**Crystals that contain sulfur: Debye temperature, shear modulus, Poisson's ratio and density**

For 6 crystals that contain sulfur, the table gives the Debye temperature, shear modulus, Poisson's ratio and density that VASP yields at the HSE06 level.

| crystal | elastic Debye temperature (K) | shear modulus (GPa) | Poisson's ratio | density (g/cm³) |
|---|---|---|---|---|
| Cd2SeS (P3m1) | 203.5 | 17 | 0.36 | 5.12 |
| AlGa2Ag3S6 (P31m) | 291.0 | 27 | 0.35 | 5.04 |
| ScCdPS (R3m) | 232.8 | 15 | 0.39 | 3.56 |
| Mg4Te3S (Cm) | 218.1 | 14 | 0.34 | 3.48 |
| Mg4Se3S (P-43m) | 281.7 | 18 | 0.33 | 3.00 |
| MgS (zinc blende) | 378.5 | 21 | 0.34 | 2.07 |

Of all entries, Cd2SeS has the highest density, at 5.12 g/cm³, and MgS has the lowest, at 2.07 g/cm³. Crystals with a higher Poisson's ratio mostly have a higher density as well.

An exception is ScCdPS, whose Poisson's ratio of 0.39 is higher than that of Cd2SeS (0.36), while its density, 3.56 g/cm³, is lower than that of Cd2SeS, 5.12 g/cm³. The 3 crystals that contain magnesium have a mean density of 2.85 g/cm³, the others one of 4.57 g/cm³.